Results for crystals of space group R-3m: volume per atom and density

This table contains calculated values of volume per atom and density for 12 crystals of space group R-3m. The calculations used LDA and were carried out in VASP 6.6.1. Unlike the other quantities, the mean atomic mass requires no calculation of the crystal. It is fixed by the formula. Calculated densities with LDA are usually slightly too high, because the volumes are slightly smaller than measured.

```
crystal   mean atomic mass (u)  volume per atom (Å³)  density (g/cm³)
TaCd                    146.68                  18.1             13.5
Ti7Mo                    53.88                  15.7              5.7
CuPd                     84.98                  12.7             11.1
TaVH4                    39.32                   6.7              9.7
Sn                      118.71                  29.7              6.6
Si                       28.09                  18.9              2.5
B                        10.81                   7.0              2.6
Li                        6.94                  18.9              0.6
Co3Sn2S2                 68.33                  14.6              7.8
Y2Rh3Ge                  93.20                  16.9              9.2
Pt5Ir3                  194.01                  14.5             22.3
BiTe                    168.29                  31.4              8.9
```

In general, where the density is higher, the mean atomic mass is higher too. Compare TaVH4 (density 9.7 g/cm³, mean atomic mass 39.32 u) with Sn (density 6.6 g/cm³, mean atomic mass 118.71 u). Here the crystal with the higher density has the lower mean atomic mass.

The volume per atom is 29.7 Å³ for Sn and 6.7 Å³ for TaVH4. This difference accounts for the lower density of Sn, despite its heavier atoms, because density equals mean atomic mass over volume per atom. Density ranges from 0.6 g/cm³ for Li to 22.3 g/cm³ for Pt5Ir3.